Calculated work function, density of states near the Fermi level and maximum atomic spin moment of films with (110) faces that contain palladium

The table lists the work function, density of states near the Fermi level and maximum atomic spin moment of 13 films with (110) faces that contain palladium. All values were calculated with PBEsol in VASP.

```
crystal	crystal structure	film	work function (eV)	DOS within 0.2 eV of the Fermi level (states/eV per atom)	max. spin moment of an atom (μB)
Ni4PdPt(110)	–	8 Å, Pd at the surface	5.036	1.696	0.758
Ni5Pd3Pt2(110)	–	9 Å, Pt at the surface	5.442	1.641	0.805
Co2Pd(110)	–	7 Å, Pd at the surface	4.917	1.099	1.902
Co5Pd(110)	P4/mmm	7.2 Å	4.806	1.226	1.912
Co3Pd2(110)	I4/mmm	5.5 Å	4.878	1.216	2.045
Fe3Co5Pd2(110)	–	10 Å, Pd at the surface	5.093	0.896	2.672
FePd(110)	P4/mmm	7.6 Å	4.660	0.981	3.079
FePdRh2(110)	–	8 Å, Fe at the surface	4.867	1.371	3.159
VMnNiPd(110)	–	8 Å, V at the surface	4.556	1.223	3.547
MnFePdSi(110)	–	8 Å, Fe at the surface	4.751	0.722	3.623
Mn2NiPd(110)	P4/mmm	4.1 Å	4.517	0.610	3.829
Mn2CrFePd2Si2(110)	–	8 Å, Cr at the surface	4.593	0.535	3.832
MnFeNiPd(110)	P4mm	7.6 Å	4.536	0.764	3.959
```

In general, a higher density of states near the Fermi level goes with a smaller maximum atomic spin moment, with some exceptions. FePdRh2(110) and Co2Pd(110) go against this tendency. The density of states near the Fermi level of FePdRh2(110) is higher (1.371 states/eV per atom against 1.099 states/eV per atom), yet its maximum atomic spin moment is larger (3.159 μB against 1.902 μB). Co3Pd2(110) and VMnNiPd(110) have nearly the same density of states near the Fermi level, 1.216 states/eV per atom and 1.223 states/eV per atom. Their maximum atomic spin moments differ clearly, 2.045 μB against 3.547 μB. Averaged over the 5 crystals that contain manganese, the density of states near the Fermi level is 0.771 states/eV per atom. The other crystals average 1.266 states/eV per atom. Of all entries, Ni4PdPt(110) has the highest density of states near the Fermi level (1.696 states/eV per atom). Mn2CrFePd2Si2(110) has the lowest (0.535 states/eV per atom).